For this table we took 12 crystals of space group I4/mmm and ran PBEsol calculations in CP2K 2026.2 to get their Debye temperature and longitudinal speed of sound. The mean atomic mass in the table was not a calculated result. It followed directly from the formula.

```json
[
  {"crystal": "Sr4Sb2O", "mean atomic mass (u)": 87, "elastic Debye temperature (K)": 263.26, "longitudinal speed of sound (km/s)": 4.182},
  {"crystal": "SnPb4Se5", "mean atomic mass (u)": 134, "elastic Debye temperature (K)": 210.47, "longitudinal speed of sound (km/s)": 3.421},
  {"crystal": "Al2Ru", "mean atomic mass (u)": 52, "elastic Debye temperature (K)": 619.22, "longitudinal speed of sound (km/s)": 7.438},
  {"crystal": "K5Sr2Bi3", "mean atomic mass (u)": 100, "elastic Debye temperature (K)": 146.97, "longitudinal speed of sound (km/s)": 2.700},
  {"crystal": "TiAl3", "mean atomic mass (u)": 32, "elastic Debye temperature (K)": 675.92, "longitudinal speed of sound (km/s)": 8.207},
  {"crystal": "Li3Cl2F", "mean atomic mass (u)": 18, "elastic Debye temperature (K)": 449.41, "longitudinal speed of sound (km/s)": 5.450},
  {"crystal": "TaAl3", "mean atomic mass (u)": 65, "elastic Debye temperature (K)": 517.12, "longitudinal speed of sound (km/s)": 6.339},
  {"crystal": "SnPb4Te5", "mean atomic mass (u)": 159, "elastic Debye temperature (K)": 190.91, "longitudinal speed of sound (km/s)": 3.199},
  {"crystal": "NbAl3", "mean atomic mass (u)": 43, "elastic Debye temperature (K)": 637.60, "longitudinal speed of sound (km/s)": 7.751},
  {"crystal": "NbGe2", "mean atomic mass (u)": 79, "elastic Debye temperature (K)": 492.31, "longitudinal speed of sound (km/s)": 6.149},
  {"crystal": "Sn", "mean atomic mass (u)": 119, "elastic Debye temperature (K)": 111.89, "longitudinal speed of sound (km/s)": 2.880},
  {"crystal": "Ba2HfSe2S2", "mean atomic mass (u)": 96, "elastic Debye temperature (K)": 253.13, "longitudinal speed of sound (km/s)": 4.182}
]
```

There was a rough trend: a higher longitudinal speed of sound tended to come with a higher Debye temperature. Sn and K5Sr2Bi3 were among the cases that broke the trend. With 2.880 km/s, Sn had a longitudinal speed of sound that was higher than the 2.700 km/s of K5Sr2Bi3, and still its Debye temperature of 111.89 K was lower than the 146.97 K of K5Sr2Bi3. When we split the table, the 4 crystals that contain aluminium averaged a Debye temperature of 612.47 K and the rest one of 264.79 K.